Films that contain silver: work function and density of states near the Fermi level

Below are the work function and density of states near the Fermi level of 6 films that contain silver. None of these numbers are measured. They come from RPBE calculations done in VASP 6.6.1. All structures used here come from an earlier relaxation with PBEsol.

| crystal | crystal structure | film | work function (eV) | DOS within 0.2 eV of the Fermi level (states/eV per atom) |
|---|---|---|---|---|
| AlCoAg(100) | I4mm | 8.7 Å | 3.92 | 0.9 |
| SrZn2Ag(110) | P4/mmm | 4.9 Å | 2.91 | 0.6 |
| Co2Cu2Ag(001) | C2/m | 4.3 Å | 3.96 | 0.9 |
| AlAg(10-10) | R-3m | 6.7 Å | 4.14 | 0.3 |
| LiGa4AgIr2(110) | – | 8 Å, Ag at the surface | 4.40 | 0.4 |
| AgPt3(111) | Cu3Au type | 6.8 Å | 5.22 | 1.1 |

At the top end of the work function column sits AgPt3(111) with 5.22 eV. At the bottom end sits SrZn2Ag(110) with 2.91 eV. Comparing the work function with the density of states near the Fermi level across the table, no obvious trend shows up.